# Worked example: density and volume per atom of crystals of space group P4/nmm

The values in the table are not measured but calculated: density and volume per atom for 12 crystals of space group P4/nmm, obtained with PBEsol in VASP. Keep in mind that the mean atomic mass needs no calculation of this kind, since the formula alone fixes it.

```
crystal  density (g/cm³)  mean atomic mass (u)  volume per atom (Å³)
TiCd                7.30                  80.1                  18.2
TiGeSb              7.30                  80.8                  18.4
ZnSe                5.35                  72.2                  22.4
HfSiSe              8.98                  95.2                  17.6
NiO                 6.25                  37.3                   9.9
EuCuTeF             7.59                  90.5                  19.8
LuIO                7.79                 106.0                  22.6
LaRuAsO             7.80                  82.7                  17.6
PbIF                7.47                 117.7                  26.1
CaHBr               3.48                  40.3                  19.3
P                   2.96                  31.0                  17.4
NaScTe2             4.79                  80.8                  28.0
```

The density ranges from 2.96 g/cm³ for P up to 8.98 g/cm³ for HfSiSe. As a rule, the mean atomic mass and the density rise together here, although the rule need not hold for every pair. Check PbIF and LaRuAsO for yourself. PbIF has the higher mean atomic mass (117.7 u, against 82.7 u for LaRuAsO), yet its density (7.47 g/cm³) is lower than that of LaRuAsO (7.80 g/cm³). Comparing PbIF with LaRuAsO, we find that PbIF has the heavier atoms but also the larger volume per atom (26.1 Å³ against 17.6 Å³). The larger volume explains why PbIF is less dense. Another exception is found when we compare NaScTe2 with NiO. The mean atomic mass of NaScTe2 is higher, 80.8 u against 37.3 u, but its density is lower: 4.79 g/cm³ for NaScTe2 and 6.25 g/cm³ for NiO. The lower density of NaScTe2 comes from its volume per atom of 28.0 Å³, against 9.9 Å³ for NiO. This holds even though its atoms are heavier on average. Compare TiCd with NaScTe2. Their mean atomic masses are almost equal, 80.1 u and 80.8 u, while their densities differ clearly: 7.30 g/cm³ against 4.79 g/cm³.